**Maximum shift of a host atom and outward shift of the neighbours across zinc vacancies**

For 9 zinc vacancies, we calculated the maximum shift of a host atom and outward shift of the neighbours. The calculations used PBE and were carried out in VASP.

| crystal | crystal structure | defect | max. shift of a host atom (Å) | mean outward shift of neighbours (Å) |
|---|---|---|---|---|
| TiZn | CsCl type | Zn vacancy, cell of 31 atoms | 0.13 | -0.128 |
| Zn4HgTe5 | R3m | Zn vacancy (site 4 of 4), cell of 29 atoms | 0.14 | -0.116 |
| ZnS | R3m | Zn vacancy (site 1 of 5), cell of 29 atoms | 0.08 | -0.035 |
| Zn3Se2S | P6_3mc | Zn vacancy (next to 3 S and 1 Se), cell of 35 atoms | 0.17 | 0.014 |
| ZnCd3S4 | P-43m | Zn vacancy, cell of 31 atoms | 0.05 | 0.020 |
| Mg3Zn3SeS5 | P3m1 | Zn vacancy (next to 4 S), cell of 35 atoms | 0.14 | 0.086 |
| MgZnO2 | P3m1 | Zn vacancy (site 2 of 2), cell of 31 atoms | 0.32 | 0.200 |
| MgZn4O5 | Cm | Zn vacancy (site 3 of 4), cell of 29 atoms | 0.25 | 0.228 |
| MgZn2O3 | Cm | Zn vacancy (site 2 of 4), cell of 35 atoms | 0.28 | 0.238 |

In most cases, the crystals with the larger maximum shift of a host atom also show the larger outward shift of the neighbours. The tendency does not hold for the Zn vacancy in Zn4HgTe5 and the Zn vacancy in ZnCd3S4. Of the two, the Zn vacancy in Zn4HgTe5 has the larger maximum shift of a host atom, at 0.14 Å compared with 0.05 Å. But its outward shift of the neighbours of -0.116 Å is smaller than the 0.020 Å of the Zn vacancy in ZnCd3S4. Crystals that contain oxygen number 3 here. They have a mean maximum shift of a host atom of 0.28 Å, while the others have one of 0.12 Å.